### Mean nearest-neighbour distance, work function and density of states near the Fermi level of films with (110) faces that contain copper

For 12 films with (110) faces that contain copper, the mean nearest-neighbour distance, work function and density of states near the Fermi level were calculated with PBEsol using the unnamed code, and the results are given below.

\begin{tabular}{lrrrrr}
\hline
crystal & crystal structure & film & mean nearest-neighbour distance (Å) & work function (eV) & DOS within 0.2 eV of the Fermi level (states/eV per atom) \\
\hline
Ti2CuAg(110) & P4mm & 4.5 Å & 2.5344 & 4.250 & 1.282 \\
Hf4CuAu(110) & – & 9 Å, Cu at the surface & 2.7482 & 3.753 & 1.247 \\
Al6Co5Ni4Cu5(110) & – & 10 Å, Ni at the surface & 2.3972 & 4.959 & 0.866 \\
TiAlCu2(110) & Heusler & 8.4 Å & 2.5443 & 4.604 & 0.629 \\
La3InCu6Au2(110) & – & 7 Å, Au at the surface & 2.7330 & 3.110 & 0.625 \\
AlNiCu(110) & – & 12 Å, Al at the surface & 2.4265 & 4.851 & 0.449 \\
In2Cu3Au9Sn4(110) & – & 8 Å, Sn at the surface & 2.7682 & 4.572 & 0.423 \\
In4CuAg(110) & Cmme & 9.4 Å & 2.6984 & 4.133 & 0.420 \\
SrCu2Sb2(110) & P4/nmm & 9.0 Å & 2.7012 & 4.062 & 0.413 \\
Mg3CuO4(110) & – & 12 Å, Cu at the surface & 2.0508 & 5.987 & 0.369 \\
Al2NiCu(110) & P4/mmm & 4.1 Å & 2.4646 & 4.733 & 0.351 \\
Zn4NiCuPt2(110) & – & 9 Å, Cu at the surface & 2.5449 & 4.910 & 0.308 \\
\hline
\end{tabular}

The largest mean nearest-neighbour distance in the table is found for In2Cu3Au9Sn4(110) (2.7682 Å), the smallest for Mg3CuO4(110) (2.0508 Å). Crystals with a larger work function tend to have a smaller mean nearest-neighbour distance. Against this tendency, the mean nearest-neighbour distance of In2Cu3Au9Sn4(110) (2.7682 Å) is larger than that of SrCu2Sb2(110) (2.7012 Å), even though the work function of In2Cu3Au9Sn4(110) (4.572 eV) is larger than that of SrCu2Sb2(110) (4.062 eV). Likewise, a larger work function is obtained for Zn4NiCuPt2(110) than for Ti2CuAg(110) (4.910 eV against 4.250 eV), while the mean nearest-neighbour distance of Zn4NiCuPt2(110), at 2.5449 Å, is larger than the 2.5344 Å computed for Ti2CuAg(110).